A table of band gaps for crystals of space group C2/c

This table collects calculated band gaps for 11 crystals of space group C2/c, obtained with GLLB-SC in GPAW. All structures used here had first been relaxed with r2SCAN. The mean atomic mass was not calculated with the method above. It follows from the chemical formula.

| crystal | band gap (eV) | mean atomic mass (u) |
|---|---|---|
| TiSi2O6 | 5.747 | 22.2 |
| CaZnSi2O6 | 7.357 | 25.8 |
| V2O5 | 2.529 | 26.0 |
| SrC2S2N2 | 6.253 | 29.1 |
| Nb2O5 | 4.946 | 38.0 |
| SrTe2C2N2 | 3.922 | 56.4 |
| YIn2N3 | 1.819 | 60.1 |
| Ta2O5 | 5.601 | 63.1 |
| Cd2As3I | 1.351 | 96.1 |
| BaSe2 | 1.696 | 98.4 |
| Pb3TeSe2 | 1.120 | 151.2 |

- The band gap of CaZnSi2O6, 7.357 eV, is the largest value in the table, and that of Pb3TeSe2, 1.120 eV, is the smallest.
- As a tendency, the band gap decreases as the mean atomic mass increases, so crystals with a higher mean atomic mass mostly show a smaller band gap.
- Ta2O5 goes against this tendency: its mean atomic mass is higher than that of V2O5 (63.1 u against 26.0 u), yet its band gap is larger (5.601 eV against 2.529 eV).
- For V2O5 2.529 eV, Nb2O5 4.946 eV, Ta2O5 5.601 eV, one element goes down its group from crystal to crystal, and each step raises the band gap.

Not all of these crystals are known to be makeable, since some exist only on paper, and calculations of this kind do not settle the question.